### Calculated lattice parameter a and elastic constant C11 for crystals of space group I4/mmm that contain germanium

Below are 8 crystals of space group I4/mmm that contain germanium. Their lattice parameter a and elastic constant C11 come from calculations with PET-MAD-S 1.6, run in UPET.

| crystal | a (Å) | C11 (GPa) |
|---|---|---|
| WGe2 | 3.3189 | 319.91 |
| NbGe2 | 3.4029 | 244.99 |
| HfAuGe | 3.8963 | 206.22 |
| HfAgGe | 3.8495 | 198.83 |
| LiHfGe | 3.7580 | 157.20 |
| ThGeSe | 4.1026 | 155.38 |
| Li2GeN2 | 3.7578 | 67.89 |
| BaGe2P2 | 4.7161 | 63.28 |

On the whole, a larger lattice parameter a goes with a lower elastic constant C11 in this table. A few crystals may not follow this. HfAuGe and Li2GeN2 go against this tendency. HfAuGe has the larger lattice parameter a of the two (3.8963 Å and 3.7578 Å), but its elastic constant C11 of 206.22 GPa is higher than that of Li2GeN2, which is 67.89 GPa. For the elastic constant C11, the two ends of the range are WGe2 and BaGe2P2. WGe2 sits at the top with 319.91 GPa, and BaGe2P2 sits at the bottom with 63.28 GPa.